Table of electron affinity and mean nearest-neighbour distance for films that contain barium

Calculated quantities: electron affinity and mean nearest-neighbour distance. Set: 12 films that contain barium. Method: PBE. Program: CP2K.

| crystal | crystal structure | film | electron affinity (eV) | mean nearest-neighbour distance (Å) |
|---|---|---|---|---|
| BaCaSn2S4(010) | – | 12 Å, Ca at the surface | 2.71 | 2.699 |
| BaSrSn2S4(010) | – | 12 Å, Sr at the surface | 2.43 | 2.721 |
| Ba2PbO4(001) | I4/mmm | 6.7 Å | 2.35 | 2.407 |
| BaSnS2(010) | – | 12 Å, Ba at the surface | 1.96 | 2.733 |
| BaZn2As2(101) | – | 12 Å, As at the surface | 3.96 | 2.694 |
| Ba3Zn6As4P2(101) | – | 12 Å, P at the surface | 3.84 | 2.644 |
| BaSiN2(001) | Cmce | 3.8 Å | 1.33 | 1.900 |
| BaSn2PbS4(010) | – | 12 Å, Pb at the surface | 3.18 | 2.689 |
| BaSrF4(11-20) | R-3m | 8.6 Å | 0.83 | 2.520 |
| BaHfS3(11-20) | P3m1 | 4.4 Å | 2.56 | 2.502 |
| BaRu2As2(101) | I4/mmm | 4.0 Å | 4.12 | 2.642 |
| BaS(110) | rock salt | 20.2 Å | 1.81 | 3.160 |

Electron affinity ranges from 0.83 eV for BaSrF4(11-20) to 4.12 eV for BaRu2As2(101). In this set of crystals, mean nearest-neighbour distance shows no clear dependence on electron affinity. The 3 crystals that contain arsenic have a mean electron affinity of 3.97 eV. The others have a mean of 2.13 eV.